Calculated longitudinal speed of sound, volume per atom, Young's modulus and transverse speed of sound of crystals that contain rhodium

We calculated the longitudinal speed of sound, volume per atom, Young's modulus and transverse speed of sound of 7 crystals that contain rhodium with vdW-DF-cx, using SIESTA 5.4.2, and collect the results in the table below.

| crystal | longitudinal speed of sound (km/s) | volume per atom (Å³) | Young's modulus (GPa) | transverse speed of sound (km/s) |
|---|---|---|---|---|
| Rh2Bi (antifluorite) | 3.888 | 19.892 | 80.08 | 1.573 |
| Rh2Sb (antifluorite) | 4.756 | 18.312 | 125.14 | 2.146 |
| LiIn2Rh (Heusler) | 4.189 | 17.075 | 100.81 | 2.150 |
| TaRh3 (Cu3Au type) | 6.066 | 14.380 | 425.49 | 3.457 |
| NbRh3 (Cu3Au type) | 6.563 | 14.371 | 411.20 | 3.755 |
| Rh2P (antifluorite) | 6.189 | 14.009 | 237.66 | 3.085 |
| FeRh (CsCl type) | 5.566 | 13.216 | 208.49 | 2.803 |

A higher longitudinal speed of sound is, for most of the crystals, accompanied by a smaller volume per atom. This trend is not without exceptions. NbRh3 has a higher longitudinal speed of sound than FeRh (6.563 km/s against 5.566 km/s), yet its volume per atom is larger (14.371 Å³ against 13.216 Å³).

Separating the 3 crystals that have the antifluorite structure from the rest gives mean values of the volume per atom of 17.404 Å³ and 14.761 Å³, respectively. Values of the volume per atom span the interval between 13.216 Å³, found for FeRh, and 19.892 Å³, found for Rh2Bi.